**Crystals that contain silver compared by density and volume per atom**

UPET calculations with PET-MAD-S 1.6 gave the density and volume per atom of the 14 crystals that contain silver in the table. Mean atomic masses come from the chemical formulas, not from the calculations.

```
crystal	structure	density (g/cm³)	mean atomic mass (u)	volume per atom (Å³)
Cs2AgBiI6	Fm-3m	5.0	134.41	44.2
Mg2GaAgS4	Pmn2_1	3.3	44.31	22.2
AgPb3	Cu3Au type	10.8	182.37	28.0
Ag4Br3Cl	P-43m	5.0	88.33	29.6
NaAgO	half-Heusler	5.5	48.95	14.7
AgBiSe2	R3m	6.3	118.70	31.2
In5AgS8	F-43m	4.8	67.03	23.0
AgAu3	Pmm2	16.3	174.69	17.8
Ta2Ag	Cmmm	14.8	156.59	17.6
AgBr	zinc blende	5.1	93.89	30.5
Al2Ni2CuAg	Amm2	6.3	57.13	15.0
AgW3	P2/m	16.9	164.85	16.2
ZrAg	CsCl type	8.1	99.55	20.4
BaAgF3	cubic perovskite	5.5	60.44	18.1
```

Crystals with a higher density tend to have a higher mean atomic mass. The tendency fails for Al2Ni2CuAg compared with Cs2AgBiI6. Its density is higher (6.3 g/cm³ against 5.0 g/cm³), but its mean atomic mass is lower (57.13 u against 134.41 u). Cs2AgBiI6 has the heavier atoms but is still the less dense of the two, because its atoms take up more room: 44.2 Å³ per atom against 15.0 Å³ for Al2Ni2CuAg.